Calculated substitution energy and distance to the site's neighbours for point defects in crystals that contain tantalum

In the following table, 8 point defects in crystals that contain tantalum are compared by their substitution energy and distance to the site's neighbours. These values come from calculations with PBE in VASP.

```
crystal,crystal structure,defect,substitution energy (eV),mean distance to neighbours (Å)
TaCuS2,P6_3mc,"Hf-doped, cell of 32 atoms",-1.17,2.54
TaNbN2,P-6m2,"Hf-doped, cell of 32 atoms",-0.31,2.27
Sc3Ta3Cd2,P-4m2,"Zr-doped, cell of 32 atoms",-0.25,3.05
TiTaNbC3,P3m1,"Zr-doped, cell of 24 atoms",0.20,2.27
TiTaSi2,Immm,"Ge-doped, cell of 32 atoms",0.26,2.86
TiTaC2,R-3m,"P-doped, cell of 28 atoms",1.45,2.38
BaTaO3,cubic perovskite,"Lu-doped, cell of 40 atoms",2.10,2.82
Li2TaNbO6,R3,"W-doped, cell of 40 atoms",3.29,1.96
```

No clear tendency links the distance to the site's neighbours to the substitution energy in these results.